The table lists the maximum shift of a host atom, defect formation energy and outward shift of the neighbours of 7 point defects in crystals that contain gold, which I calculated with PBE in VASP.

| crystal | crystal structure | defect | max. shift of a host atom (Å) | defect formation energy (eV) | mean outward shift of neighbours (Å) |
|---|---|---|---|---|---|
| Au3Pd | Cu3Au type | Au-on-Pd antisite, cell of 32 atoms | 0.02 | −0.159 | 0.021 |
| YMgAuPb | I-4m2 | Mg-on-Pb antisite, −1% biaxial strain in the (001) plane, cell of 32 atoms | 0.29 | −0.030 | −0.007 |
| AuSb2 | Pa-3 | Au-on-Sb antisite, cell of 24 atoms | 0.25 | 0.466 | −0.033 |
| InAuPd3Sn | P3m1 | Pd vacancy (next to 3 Au, 2 In, 3 Pd and 3 Sn), cell of 35 atoms | 0.15 | 0.607 | −0.065 |
| Au2PdPt | P2/m | Au vacancy (next to 6 Au, 2 Pd and 4 Pt), cell of 31 atoms | 0.09 | 0.905 | −0.057 |
| MnAlAu2 | Heusler | Au vacancy, cell of 31 atoms | 0.09 | 0.937 | −0.051 |
| MgBe4Au3 | R3 | Mg vacancy, cell of 31 atoms | 0.36 | 1.171 | −0.119 |

Of all entries, the Mg vacancy in MgBe4Au3 shows the highest defect formation energy, at 1.171 eV, while the lowest defect formation energy belongs to the Au-on-Pd antisite in Au3Pd, at −0.159 eV. As a tendency, the crystals whose outward shift of the neighbours is larger have a lower defect formation energy. Compared with the Pd vacancy in InAuPd3Sn, the Au vacancy in MnAlAu2 has a larger outward shift of the neighbours (−0.051 Å against −0.065 Å) and still a defect formation energy that is higher (0.937 eV against 0.607 eV).